# The work function and density of states near the Fermi level of films with (001) faces that contain silver

Calculations with PBE, performed in CP2K 2026.2, provide the work function and density of states near the Fermi level of 7 films with (001) faces that contain silver, which are shown in the table.

| crystal | crystal structure | film | work function (eV) | DOS within 0.2 eV of the Fermi level (states/eV per atom) |
|---|---|---|---|---|
| Ag(001) | – | 10 Å, Ag at the surface | 4.3 | 0.259 |
| Ag3Au2(001) | – | 10 Å, Au at the surface | 5.1 | 0.281 |
| Cs2AgF4(001) | I4/mmm | 7.4 Å | 4.1 | 0.462 |
| Ni3Ag2Sn2(001) | C2/m | 10.2 Å | 4.2 | 0.695 |
| VNiAg(001) | – | 8 Å, Ag at the surface | 4.3 | 0.883 |
| Ti2Ag(001) | – | 12 Å, Ag at the surface | 3.8 | 1.118 |
| Zr2Ag(001) | I4/mmm | 12.1 Å | 3.8 | 1.371 |

A higher density of states near the Fermi level usually goes together with a smaller work function in this table. Not every pair follows this rule. With 0.883 states/eV per atom against 0.462 states/eV per atom, VNiAg(001) has a higher density of states near the Fermi level than Cs2AgF4(001), but its work function is larger: 4.3 eV compared with 4.1 eV. In this set, Zr2Ag(001) stands at the top in density of states near the Fermi level, with 1.371 states/eV per atom, and Ag(001) at the bottom, with 0.259 states/eV per atom.